# Calculated effective hole mass and minimum direct gap of crystals that contain selenium

The table lists the effective hole mass and minimum direct gap of 7 crystals that contain selenium, which I calculated with PBE+D3(BJ) in Quantum ESPRESSO 7.5. I used structures that had been relaxed beforehand with PBEsol. Unlike the other columns, the mean atomic mass follows directly from the formula.

| crystal | hole mass (mₑ) | mean atomic mass (u) | minimum direct gap (eV) |
|---|---|---|---|
| Cd3Te2Se (Imm2) | 0.15 | 111.90 | 0.60 |
| MgCd3Se2S2 (P3m1) | 0.32 | 72.95 | 0.95 |
| Zn3CdSeS3 (P3m1) | 0.35 | 60.46 | 1.40 |
| CdPbSe2 (Pmn2_1) | 0.36 | 119.39 | 1.04 |
| Al2CuAgSe4 (I-4) | 0.36 | 67.66 | 0.98 |
| Zn8Se3S5 (P3m1) | 0.37 | 57.52 | 1.58 |
| Cs2HgSe2 (Pbam) | 2.93 | 124.87 | 1.99 |

The minimum direct gap and the effective hole mass tend to go together: a larger minimum direct gap mostly comes with a larger effective hole mass. This does not hold for Zn3CdSeS3 and Al2CuAgSe4. With 1.40 eV against 0.98 eV, Zn3CdSeS3 has the larger minimum direct gap, yet its effective hole mass is smaller: 0.35 mₑ against 0.36 mₑ. Averaged over the 4 crystals that contain cadmium, the effective hole mass is 0.29 mₑ, against 1.22 mₑ for the rest. Cs2HgSe2 has the largest effective hole mass in the table (2.93 mₑ), and Cd3Te2Se has the smallest effective hole mass (0.15 mₑ).